Calculated values of the maximum atomic spin moment and distance to the site's neighbours are presented for 9 point defects in crystals that contain hafnium. The calculations were carried out with VASP at the r2SCAN level.

```
crystal,crystal structure,defect,max. spin moment of an atom (μB),mean distance to neighbours (Å)
ZrHfGe2O8,I-4,12.5% Ga,0.101,1.86
HfTi3O8,P2,"Nb-doped, cell of 24 atoms",0.318,2.02
HfSn3O8,C222,4.17% N,0.626,2.12
ZrHfO4,I4_1/a,6.25% N,0.558,2.13
Ba2HfO4,I4/mmm,"Lu-doped, cell of 35 atoms",0.235,2.17
Zr3HfO8,P-4m2,16.7% Y,0.105,2.26
HfSiC2,R3m,"Bi-doped, +2.25% biaxial strain in the (0001) plane, cell of 28 atoms",0.071,2.29
HfTiS4,Pc,"P-doped, cell of 24 atoms",0.258,2.53
HfCoBi,half-Heusler,"Fe-doped, cell of 24 atoms",1.587,2.68
```

No clear relationship between the maximum atomic spin moment and the distance to the site's neighbours emerges from this table. Fe-doped HfCoBi shows the largest maximum atomic spin moment of the set (1.587 μB). At the other end lies Bi-doped HfSiC2, with 0.071 μB.